Results for point defects in crystals that contain yttrium: distance to the site's neighbours and density of states near the Fermi level

The table below lists the distance to the site's neighbours and density of states near the Fermi level of 9 point defects in crystals that contain yttrium, calculated with r2SCAN in the unnamed code.

```
crystal	crystal structure	defect	mean distance to neighbours (Å)	DOS within 0.4 eV of the Fermi level (states/eV per atom)
YSi2	I4_1/amd	Ge-doped, cell of 30 atoms	2.4428	0.408
Y2AlSi2	Immm	Ga-doped, cell of 35 atoms	2.5579	0.422
YB4	P4/mbm	Lu-doped, cell of 40 atoms	2.8058	0.110
YSi3	I4/mmm	12.5% Hf	2.9014	0.346
Y2Ga8Co	P4/mmm	6.25% In	3.0412	0.318
YMgCu	P-62m	11.1% Lu	3.1477	0.794
Y2ZnPt	P4/mmm	10% Ga	3.2853	0.536
YMgAg	P-62m	Sr-doped, cell of 27 atoms	3.3672	0.782
LaY	P3m1	7.14% K	3.8419	1.435
```

LaY with 7.14% K came out with the largest distance to the site's neighbours, 3.8419 Å, while Ge-doped YSi2 had the smallest distance to the site's neighbours, 2.4428 Å. As a tendency, a higher density of states near the Fermi level went with a larger distance to the site's neighbours in this table. The trend did not hold for Ga-doped Y2AlSi2 and Y2Ga8Co with 6.25% In: Ga-doped Y2AlSi2 had the higher density of states near the Fermi level (0.422 states/eV per atom, against 0.318 states/eV per atom for Y2Ga8Co with 6.25% In), but its distance to the site's neighbours, 2.5579 Å, was smaller than that of Y2Ga8Co with 6.25% In, 3.0412 Å. The 3 crystals that contain silicon had a mean distance to the site's neighbours of 2.6340 Å, the others one of 3.2482 Å.